Poisson's ratio and maximum zone-centre phonon frequency without LO shift in a set of crystals that contain tin

We calculated the Poisson's ratio and maximum zone-centre phonon frequency without LO shift of 9 crystals that contain tin with PBEsol, using VASP 6.6.1. The table shows the results.

```
crystal,structure,Poisson's ratio,"max. phonon at Γ, no LO shift (cm⁻¹)"
CdSn2Te2Se,P3m1,0.324,140.13
NiPt2Sn,P4/mmm,0.333,199.47
Pd3Sn,Cu3Au type,0.333,206.69
NiAgSn2,P-3m1,0.329,215.85
LiMgSn,half-Heusler,0.326,386.78
GeSn5N8,F-43m,0.254,760.60
Si5SnC6,P31m,0.188,861.51
Si2SnC3,P6_3mc,0.207,909.03
SiGeSn2O8,C2,-0.012,989.85
```

For the 3 crystals that contain silicon, the mean Poisson's ratio comes to 0.128. The remaining crystals have a mean of 0.317. Crystals with a higher maximum zone-centre phonon frequency without LO shift mostly have a lower Poisson's ratio. Pd3Sn and CdSn2Te2Se break the pattern. The maximum zone-centre phonon frequency without LO shift is 206.69 cm⁻¹ for Pd3Sn and 140.13 cm⁻¹ for CdSn2Te2Se, yet the Poisson's ratio of Pd3Sn, 0.333, is higher than the 0.324 of CdSn2Te2Se.